**Calculated Young's modulus, bulk modulus and effective electron mass of crystals that contain tellurium**

This table lists the Young's modulus, bulk modulus and effective electron mass of 15 crystals that contain tellurium, calculated with PBEsol in the unnamed plane-wave code.

```
crystal             Young's modulus (GPa)  bulk modulus (GPa)  electron mass (mₑ)
Ag2SiTe3 (Cmc2_1)                   42.29                  49                0.07
ZnCd2Te3 (C2)                       44.78                  44                0.06
ZnCd3Te2Se2 (Cmm2)                  44.85                  49                0.05
KNaAlGaTe4 (I222)                   33.27                  23                0.26
Mg6TeSeO12 (R-3)                   186.85                 132                0.48
KNaGa2Te4 (I422)                    32.51                  23                0.22
Zn3Te2S (P3m1)                      67.16                  56                0.11
ZnBeTe2 (I-42d)                     79.28                  55                0.34
Pb2TeSe (R-3m)                      71.46                  49                0.12
Mg2Zn2TeSe3 (R3m)                   50.01                  50                0.11
RuTeSe (Pmn2_1)                    196.12                 133                0.75
Zn6Te3Se2S (P31m)                   67.39                  57                0.10
In2TeS2 (I4_1md)                    26.14                  16                0.21
MgZnCd2TeSe3 (P1)                   45.73                  50                0.10
Mg3TeSeS (P3m1)                     37.53                  45                0.22
```

Crystals with a higher bulk modulus tend to have a higher Young's modulus as well. Mg2Zn2TeSe3 doesn't follow this tendency: its bulk modulus is higher than that of Pb2TeSe (50 GPa against 49 GPa), yet its Young's modulus is lower (50.01 GPa against 71.46 GPa).